Calculated band gap and effective hole mass of crystals that contain copper

Here we collect calculated band gap and effective hole mass for 8 crystals that contain copper. The calculations used LDA and were run in VASP. All structures used here were first relaxed with r2SCAN. Keep in mind that the mean atomic mass is taken from the formula and is not an outcome of the calculations. With LDA, calculated band gaps tend to be smaller than measured ones, so the values here should be read with that in mind. A word of caution: calculations like these cannot show whether all of these crystals can be made, and a few of them exist only on paper.

| crystal | structure | band gap (eV) | mean atomic mass (u) | hole mass (mₑ) |
|---|---|---|---|---|
| Cu2B2SeS3 | C2 | 1.5 | 40.48 | 0.460 |
| InCu7O4 | C2/m | 0.4 | 51.97 | 1.441 |
| GaCuW2O8 | C2/c | 0.8 | 52.41 | 2.177 |
| Cu2S | P4_32_12 | 0.5 | 53.05 | 1.005 |
| GaInCu2W4O16 | C2 | 0.8 | 54.29 | 1.982 |
| InCuW2O8 | C2/c | 0.7 | 56.17 | 1.710 |
| CaCu2SnSe3S | Cm | 0.4 | 69.36 | 0.684 |
| YCuTe2 | I-42d | 1.1 | 101.91 | 1.680 |

GaCuW2O8 has the largest effective hole mass in the table (2.177 mₑ), and Cu2B2SeS3 the smallest (0.460 mₑ). We see no clear trend connecting the mean atomic mass to the effective hole mass here. Although the effective hole mass of InCuW2O8 (1.710 mₑ) is close to that of YCuTe2 (1.680 mₑ), their mean atomic masses differ clearly, at 56.17 u and 101.91 u.